## Properties of crystals of three elements: mean nearest-neighbour distance, density of states near the Fermi level and Fermi velocity

This table collects calculated mean nearest-neighbour distance, density of states near the Fermi level and Fermi velocity for 9 crystals of three elements. All values come from r2SCAN calculations carried out in VASP 6.6.1.

```
crystal  structure  mean nearest-neighbour distance (Å)  DOS within 0.2 eV of the Fermi level (states/eV per atom)  mean Fermi velocity (×10⁵ m/s)
AlBAs2       P-3m1                                2.423                                                      0.333                            9.35
NaPbO2      P4/mmm                                2.273                                                      0.165                            8.20
AgPtBi2      P-3m1                                2.854                                                      0.343                            7.85
Al2TeS        R-3m                                2.711                                                      0.450                            7.40
NiPdSi2       P4mm                                2.354                                                      0.267                            6.51
NiTeSe        P3m1                                2.471                                                      0.435                            5.39
Co2ReGe    Heusler                                2.543                                                      0.346                            5.15
Al2CoCu     P4/mmm                                2.477                                                      0.446                            4.48
NiCuRu        Imm2                                2.528                                                      1.391                            2.13
```

The density of states near the Fermi level is highest for NiCuRu and lowest for NaPbO2, the two values being 1.391 states/eV per atom and 0.165 states/eV per atom. The density of states near the Fermi level and the Fermi velocity broadly move in opposite directions: where the former is higher, the latter is usually lower. One exception is Al2TeS: its density of states near the Fermi level of 0.450 states/eV per atom is higher than the 0.346 states/eV per atom of Co2ReGe, but its Fermi velocity, 7.40 ×10⁵ m/s, is higher than that of Co2ReGe, 5.15 ×10⁵ m/s. With a density of states near the Fermi level of 0.450 states/eV per atom, Al2TeS nearly matches Al2CoCu (0.446 states/eV per atom). Its Fermi velocity of 7.40 ×10⁵ m/s, however, is clearly different from the 4.48 ×10⁵ m/s of Al2CoCu.